Zinc-doped crystals: change in volume per atom, substitution energy and distance to the site's neighbours

Below are PBEsol results for 16 zinc-doped crystals. The calculations were run in VASP and give the change in volume per atom, substitution energy and distance to the site's neighbours of each crystal.

```
crystal      crystal structure                                                                defect  change in volume (%)  substitution energy (eV)  mean distance to neighbours (Å)
MgAlInO4                  Imma                                            Zn-doped, cell of 28 atoms                  1.54                      5.64                           2.0991
AlCuO2                    R-3m  Zn-doped, +0.8% biaxial strain in the (0001) plane, cell of 28 atoms                  0.14                      4.79                           2.0574
Li2O                      R-3m   Zn-doped, +1.6% biaxial strain in the (111) plane, cell of 24 atoms                  4.20                      3.97                           2.1259
LiC6                    P6/mmm                                            Zn-doped, cell of 28 atoms                 17.92                      3.25                           2.7461
Al2In4PN5                   Cm                                            Zn-doped, cell of 24 atoms                  0.20                      2.10                           2.0752
Al6Ni2IrRu3               P4mm                                            Zn-doped, cell of 24 atoms                  1.55                      1.18                           2.6488
Al4NiPt3                    R3                                            Zn-doped, cell of 32 atoms                  1.18                      0.85                           2.6865
InAlN2                     R3m                                            Zn-doped, cell of 28 atoms                 -2.26                      0.81                           2.0062
Ti3Al                 P6_3/mmc                                            Zn-doped, cell of 24 atoms                 -0.45                      0.76                           2.8236
Al4CuRu                   I422                                            Zn-doped, cell of 24 atoms                  0.46                      0.42                           2.6014
Al5Mo                   P6_322                                            Zn-doped, cell of 36 atoms                 -0.27                      0.31                           2.7642
CaHgBi            half-Heusler                                            Zn-doped, cell of 24 atoms                 -1.26                      0.24                           2.9851
GaIn2Sb3                  P3m1                                            Zn-doped, cell of 24 atoms                 -2.32                      0.22                           2.6113
Ti3Al8Mo                  Imm2                                            Zn-doped, cell of 24 atoms                 -0.45                      0.15                           2.7772
InAg3               Cu3Au type                                            Zn-doped, cell of 32 atoms                 -1.12                      0.10                           2.8674
LaMgNi4                  F-43m                                            Zn-doped, cell of 24 atoms                 -0.85                      0.08                           2.9234
```

Of all crystals listed, Zn-doped MgAlInO4 has the highest substitution energy (5.64 eV). Zn-doped LaMgNi4 has the lowest substitution energy (0.08 eV). Crystals with a higher substitution energy tend to have a larger change in volume per atom. The trend is not strict. An example against the trend is Zn-doped InAlN2. Its substitution energy of 0.81 eV exceeds the 0.15 eV of Zn-doped Ti3Al8Mo. Its change in volume per atom of -2.26 % is nonetheless smaller than that of Zn-doped Ti3Al8Mo, which is -0.45 %. Zn-doped AlCuO2 and Zn-doped Al6Ni2IrRu3 likewise depart from the tendency. Of the two, Zn-doped AlCuO2 has the higher substitution energy (4.79 eV against 1.18 eV). Its change in volume per atom (0.14 %) is still smaller than that of Zn-doped Al6Ni2IrRu3 (1.55 %). All defects are neutral. Their energies refer to atoms exchanged with the pure elements.